### Distance to the site's neighbours, density of states near the Fermi level, change in volume per atom and substitution energy of point defects in crystals that contain silicon

The following table holds 6 point defects in crystals that contain silicon. For each of them the distance to the site's neighbours, density of states near the Fermi level, change in volume per atom and substitution energy were calculated with SG4, and the program used was VASP.

| crystal | crystal structure | defect | mean distance to neighbours (Å) | DOS within 0.4 eV of the Fermi level (states/eV per atom) | change in volume (%) | substitution energy (eV) |
|---|---|---|---|---|---|---|
| WSi2 | I4/mmm | Ce-doped, cell of 27 atoms | 2.7407 | 0.347 | 4.7 | 3.716 |
| NiSi | P2_13 | Bi-doped, cell of 32 atoms | 2.7779 | 0.364 | 6.3 | 3.445 |
| FeSi | CsCl type | Sn-doped, cell of 32 atoms | 2.4703 | 0.535 | 2.9 | 2.996 |
| Si7Ge | R-3m | Mg-doped, cell of 32 atoms | 2.6845 | 0.489 | 2.0 | 0.335 |
| ZrNi2Si2 | I4/mmm | Hf-doped, cell of 25 atoms | 2.9577 | 0.599 | -0.3 | 0.319 |
| Nb3Si | Pm-3n | Ta-doped, cell of 32 atoms | 2.9371 | 1.057 | 0.0 | 0.154 |

Crystals with a larger change in volume per atom mostly have a higher substitution energy as well. One exception: Bi-doped NiSi has a larger change in volume per atom than Ce-doped WSi2 (6.3 % against 4.7 %), while its substitution energy is lower (3.445 eV against 3.716 eV). Of all the crystals in the table, Bi-doped NiSi has the largest change in volume per atom, 6.3 %, and Hf-doped ZrNi2Si2 the smallest, -0.3 %.

Defect energies are for atoms exchanged with the pure elements, and the defects are neutral.